Each row gives ionisation energy, minimum direct gap and electron affinity for one of 7 films with (100) faces. The numbers were calculated with rev-vdW-DF2, using CP2K. Before these calculations, all structures had been relaxed with PBE.

```
crystal	crystal structure	film	ionisation energy (eV)	minimum direct gap (eV)	electron affinity (eV)
BaClF(100)	P4/nmm	8.9 Å	6.5	4.90	1.650
Al2O3(100)	C2/m	17.4 Å	7.0	4.50	2.713
Sr2ZrSnO6(100)	P4/mbm	5.8 Å	5.7	2.71	3.078
Al2InP3(100)	Cmc2_1	6.0 Å	5.9	1.66	4.550
Si2Ge3Sn(100)	Pmn2_1	6.2 Å, H-capped	4.9	1.59	3.463
Al2In3Sb3As2(100)	Imm2	8.9 Å	4.7	0.74	4.011
YSc4N5(100)	C2/m	9.4 Å	4.1	0.67	3.466
```

Al2InP3(100) has the largest electron affinity here (4.550 eV). BaClF(100) has the smallest (1.650 eV). Where the minimum direct gap is larger, the electron affinity is usually smaller.

Al2InP3(100) breaks the pattern when set beside YSc4N5(100). Its minimum direct gap is larger (1.66 eV against 0.67 eV). Its electron affinity, however, is larger (4.550 eV against 3.466 eV). Averaged over the 3 crystals that contain aluminium, the electron affinity is 3.758 eV. For the rest it is 2.914 eV.